Computed formation energy and mean nearest-neighbour distance for crystals that contain tantalum

For 9 crystals that contain tantalum, the formation energy and mean nearest-neighbour distance were calculated with r2SCAN. The calculations were performed with the unnamed code, and the results are collected in the table.

\begin{tabular}{lrr}
\hline
crystal & formation energy (eV/atom) & mean nearest-neighbour distance (Å) \\
\hline
LuTaO4 (P2/c) & -3.528 & 1.9655 \\
Ba2ScTaO6 (Fm-3m) & -3.505 & 2.1932 \\
ScTaO4 (Cmc2\_1) & -3.340 & 1.9512 \\
TaNbO5 (Pmc2\_1) & -2.884 & 1.8521 \\
LaTaSe4 (Cmc2\_1) & -1.312 & 2.5910 \\
ZrTa2Nb2N5 (R3m) & -1.225 & 2.1993 \\
TaNb3PN3 (Pm) & -1.050 & 2.2769 \\
ZrTaMo2Si8 (C222) & -0.392 & 2.5274 \\
TaNb2W5 (I4/mmm) & -0.070 & 2.7803 \\
\hline
\end{tabular}

In general, a larger mean nearest-neighbour distance is accompanied by a higher formation energy. An exception to this trend is LuTaO4: its mean nearest-neighbour distance is larger than that of TaNbO5 (1.9655 Å vs 1.8521 Å), yet its formation energy is lower (-3.528 eV/atom vs -2.884 eV/atom). With 2.7803 Å, TaNb2W5 has the largest mean nearest-neighbour distance of all crystals in the table, whereas the mean nearest-neighbour distance of TaNbO5 is smallest, at 1.8521 Å. Ba2ScTaO6 and ZrTa2Nb2N5 have nearly the same mean nearest-neighbour distance (2.1932 Å and 2.1993 Å), but their formation energies differ clearly (-3.505 eV/atom and -1.225 eV/atom).